For 15 crystals that contain calcium, density and mean nearest-neighbour distance were calculated with SevenNet-l3i5, using SevenNet. The results are tabulated below. The mass column is derived from the formula alone.

```
crystal	density (g/cm³)	mean nearest-neighbour distance (Å)	mean atomic mass (u)
CaCdSi2O6 (C2/c)	4.0	1.761	30.5
CaGe2 (I4/mmm)	4.3	2.679	61.8
CaZnCdO3 (P3m1)	4.7	2.114	44.3
CaMn2Sb2 (P-3m1)	5.0	2.837	78.7
Ca3SiO5 (R3m)	3.0	1.971	25.4
CaSn2O5 (Cmcm)	5.0	2.084	44.7
CaW2PbS6 (P4/mmm)	6.2	2.560	80.7
Ca2LaNbO6 (Fm-3m)	4.2	2.242	40.8
CaTiO3 (I4/mcm)	3.9	2.060	27.2
SrCaTi2O6 (I-42m)	4.5	2.084	31.9
Ca3SiO (Pm-3m)	2.6	2.558	32.9
Ca3NbAlO7 (I4mm)	3.8	2.028	29.3
Ca2TiGeN4 (I-4)	3.7	2.032	32.1
Ca3AsP (Pmm2)	2.3	2.890	45.2
BaCaZrNbO6 (F-43m)	5.3	2.230	45.8
```

In most pairs of crystals, the one with the higher mean atomic mass also has the larger mean nearest-neighbour distance. The tendency does not hold for CaSn2O5 and Ca3SiO. Despite a higher mean atomic mass (44.7 u against 32.9 u), CaSn2O5 has a smaller mean nearest-neighbour distance, 2.084 Å against 2.558 Å. The largest mean nearest-neighbour distance in the table belongs to Ca3AsP (2.890 Å), the smallest to CaCdSi2O6 (1.761 Å).

These calculations do not show whether every one of these crystals can be made. Some exist only on paper.